### Table of minimum direct gap and lattice parameter a for crystals of space group P-3m1 that contain nitrogen

Listed here are 9 crystals of space group P-3m1 that contain nitrogen with their minimum direct gap and lattice parameter a, all calculated with LDA using SIESTA.

```
crystal  minimum direct gap (eV)  a (Å)
BaMg2N2                    1.268   3.66
CaMg2N2                    2.295   3.50
CaZn2N2                    1.104   3.39
YIn5N6                     0.601   3.32
GaIn2N3                    0.835   3.18
AlIn2N3                    1.419   3.13
YGa5N6                     0.703   3.07
Al2InN3                    3.173   2.99
BSbN2                      2.128   2.85
```

No clear pattern links the lattice parameter a to the minimum direct gap in these data. The values of lattice parameter a span the interval between BSbN2, with 2.85 Å, and BaMg2N2, with 3.66 Å.